Calculated densities of crystals that contain vanadium

This table brings together 6 crystals that contain vanadium and reports their densities, which we compute with r2SCAN+SOC in the unnamed plane-wave code. The formula alone determines the mean atomic mass, so this column is not a calculated result.

```
crystal,structure,mean atomic mass (u),density (g/cm³)
TiV2Si6,C222,35.36,4.53
ZrV3N4,I4/mmm,37.51,6.49
TiTaVAl5,P4/mmm,51.83,5.56
V5In,Cmmm,61.59,7.06
Ta2V2CN,P3m1,81.63,11.14
VPt,Pmma,123.01,14.61
```

TiV2Si6 has the lowest density of the set and VPt the highest, with 4.53 g/cm³ and 14.61 g/cm³. On the whole, the density grows with the mean atomic mass: where the mean atomic mass is higher, the density is mostly higher too.

One exception involves TiTaVAl5 and ZrV3N4. Although TiTaVAl5 has the higher mean atomic mass, with 51.83 u against 37.51 u, its density of 5.56 g/cm³ is lower than that of ZrV3N4, 6.49 g/cm³. The volume per atom explains why TiTaVAl5 is less dense than ZrV3N4 although its atoms are heavier: 15.472 Å³ for TiTaVAl5, against 9.601 Å³ for ZrV3N4.